**Minimum optical phonon frequency, maximum zone-centre phonon frequency without LO shift and Poisson's ratio of crystals that contain aluminium**

The following table gathers 11 crystals that contain aluminium, together with their minimum optical phonon frequency, maximum zone-centre phonon frequency without LO shift and Poisson's ratio as calculated at the EAM level in LAMMPS 22 Jul 2025. The mean atomic mass in the table is not a result of the calculations, since it follows directly from the chemical formula.

| crystal | structure | min. optical phonon at Γ (cm⁻¹) | max. phonon at Γ, no LO shift (cm⁻¹) | Poisson's ratio | mean atomic mass (u) |
|---|---|---|---|---|---|
| Ti4Al7Pt | Pmmm | 59.94 | 296.5 | 0.344 | 47.95 |
| Ti2Al2Cu | R3m | 62.96 | 276.9 | 0.350 | 42.65 |
| TiAlAg6 | Pmm2 | 67.05 | 220.6 | 0.364 | 90.26 |
| TiAlAg | P3m1 | 67.63 | 244.0 | 0.378 | 60.91 |
| Al9CuAg2 | P4/mmm | 69.66 | 282.7 | 0.357 | 43.51 |
| AlCoAg | P3m1 | 89.33 | 277.4 | 0.343 | 64.59 |
| Al5CoPt | Cm | 89.73 | 315.9 | 0.319 | 55.56 |
| AlAg3 | Cu3Au type | 107.38 | 231.8 | 0.356 | 87.65 |
| Al6CuPt | P4/mmm | 109.44 | 308.6 | 0.305 | 52.56 |
| Ti2Al3Cu | Cm | 116.31 | 307.5 | 0.311 | 40.04 |
| Al3Cu | P4/mmm | 124.49 | 289.2 | 0.338 | 36.12 |

If you plot the maximum zone-centre phonon frequency without LO shift against the Poisson's ratio, most points follow a falling trend, so a higher Poisson's ratio usually means a lower maximum zone-centre phonon frequency without LO shift. Contrary to this tendency, Al9CuAg2 has a higher Poisson's ratio than Ti2Al2Cu (0.357 against 0.350), while its maximum zone-centre phonon frequency without LO shift is higher (282.7 cm⁻¹ against 276.9 cm⁻¹). Of all the crystals here, Al5CoPt has the highest maximum zone-centre phonon frequency without LO shift (315.9 cm⁻¹), while TiAlAg6 has the lowest (220.6 cm⁻¹).